### Crystals of two elements: calculated density, minimum optical phonon frequency and maximum zone-centre phonon frequency without LO shift

The values in this table were calculated, not taken from elsewhere: density, minimum optical phonon frequency and maximum zone-centre phonon frequency without LO shift for 10 crystals of two elements, from PET-MAD-S 1.6+D3(BJ) runs in UPET. I took the mean atomic mass directly from the formula, as it did not come out of the calculations.

```
crystal  structure  density (g/cm³)  min. optical phonon at Γ (cm⁻¹)  max. phonon at Γ, no LO shift (cm⁻¹)  mean atomic mass (u)
AlN       wurtzite            3.304                              249                                740.78                  20.5
RuSi         P2_13            8.346                              135                                411.61                  64.6
ZnSe        P4/nmm            5.419                               88                                248.82                  72.2
GaS           R-3m            3.955                               76                                361.48                  50.9
GaSe           R3m            5.062                               58                                304.72                  74.3
ZnSe      wurtzite            5.354                               53                                214.61                  72.2
Sb2Se3        R-3m            5.896                               53                                211.42                  96.1
BaC2          C2/m            3.850                               45                               1907.74                  53.8
InTe           R3m            5.717                               33                                207.36                 121.2
InTe      P6_3/mmc            5.682                               16                                208.12                 121.2
```

There was a general tendency for a higher density to go with a higher mean atomic mass. One exception was RuSi: its density was higher than that of GaSe (8.346 g/cm³ against 5.062 g/cm³), yet its mean atomic mass was lower (64.6 u against 74.3 u). Although the atoms of GaSe were heavier on average, its density was lower than that of RuSi. The volume per atom explained this: 24.391 Å³ for GaSe compared with 12.848 Å³ for RuSi. Since density is mass over that volume, the extra room outweighed the heavier atoms. Of all the crystals in the table, RuSi came out with the highest density, 8.346 g/cm³, while AlN came out with the lowest density, 3.304 g/cm³.